Below are the maximum gap near the Fermi level and maximum atomic spin moment of 9 point defects in crystals that contain oxygen. All values were calculated with r2SCAN in the unnamed plane-wave code. The structures had been relaxed beforehand with PBEsol.

```
crystal     crystal structure                                      defect  max. gap near the Fermi level (eV)  max. spin moment of an atom (μB)
ScFeBi2O6                  R3                  Al-doped, cell of 40 atoms                                 1.9                               3.9
ScFeO3                    R32  O vacancy (next to 2 Fe), cell of 39 atoms                                 0.8                               3.8
ZnCr2Se2O2                 Cm                   P-doped, cell of 28 atoms                                 0.5                               2.5
BaHgO2                   R-3m                Hg vacancy, cell of 27 atoms                                 2.2                               0.9
Mg4ZnO5                  C2/m                  Cu-doped, cell of 50 atoms                                 2.1                               0.7
ZrHf2TiO8                C222                   N-doped, cell of 48 atoms                                 1.4                               0.6
TiO2                 I4_1/amd                Ti vacancy, cell of 29 atoms                                 2.2                               0.5
BaTiO3                   P4mm                Ba vacancy, cell of 29 atoms                                 2.2                               0.2
Si2SnO6                    C2                  In-doped, cell of 36 atoms                                 3.8                               0.1
```

As a tendency, crystals with a larger maximum atomic spin moment showed a smaller maximum gap near the Fermi level. Al-doped ScFeBi2O6 and P-doped ZnCr2Se2O2 went against this. Al-doped ScFeBi2O6 had the larger maximum atomic spin moment, 3.9 μB against 2.5 μB, but its maximum gap near the Fermi level, 1.9 eV, was larger than the 0.5 eV of P-doped ZnCr2Se2O2. The smallest maximum gap near the Fermi level in the table belonged to P-doped ZnCr2Se2O2 (0.5 eV), the largest to In-doped Si2SnO6 (3.8 eV).